The minimum direct gap, ionisation energy and electron affinity of 11 films that contain antimony are listed below. They were computed with the unnamed code, using r2SCAN. The crystal structures had been relaxed with PBE before these calculations.

| crystal | crystal structure | film | minimum direct gap (eV) | ionisation energy (eV) | electron affinity (eV) |
|---|---|---|---|---|---|
| Y2Ni2BiSb(11-20) | R3m | 9.1 Å | 0.2 | 3.58 | 3.4 |
| CaZn2Sb2(10-11) | P-3m1 | 3.5 Å | 1.3 | 4.47 | 3.4 |
| Ga3InSb4(11-20) | R3m | 11.2 Å | 0.7 | 4.73 | 4.0 |
| GaIn4Sb5(11-20) | R3m | 7.0 Å | 0.8 | 4.81 | 4.3 |
| GaAlSb2(11-20) | R3m | 11.0 Å | 0.9 | 4.90 | 4.1 |
| KSbSe2(001) | P2/c | 6.3 Å | 1.3 | 5.06 | 3.7 |
| Al2Ga2SbAs3(11-20) | R3m | 10.4 Å | 1.2 | 5.14 | 4.2 |
| GaIn2Sb2As(010) | Cm | 4.5 Å | 1.7 | 5.15 | 3.7 |
| AlGaInBSb4(010) | Cm | 4.3 Å | 1.4 | 5.28 | 4.0 |
| In2SbP(11-20) | P3m1 | 4.4 Å | 1.9 | 5.45 | 3.6 |
| KSbO3(11-20) | R-3 | 11.0 Å | 2.8 | 6.62 | 3.8 |

Most crystals with a larger minimum direct gap also have a higher ionisation energy. The rule is not strict. The tendency fails for CaZn2Sb2(10-11) and GaAlSb2(11-20). Of the two, CaZn2Sb2(10-11) has the larger minimum direct gap, with 1.3 eV against 0.9 eV. But the ionisation energy of CaZn2Sb2(10-11) is lower: 4.47 eV against 4.90 eV. The ionisation energy ranges from 3.58 eV for Y2Ni2BiSb(11-20) to 6.62 eV for KSbO3(11-20).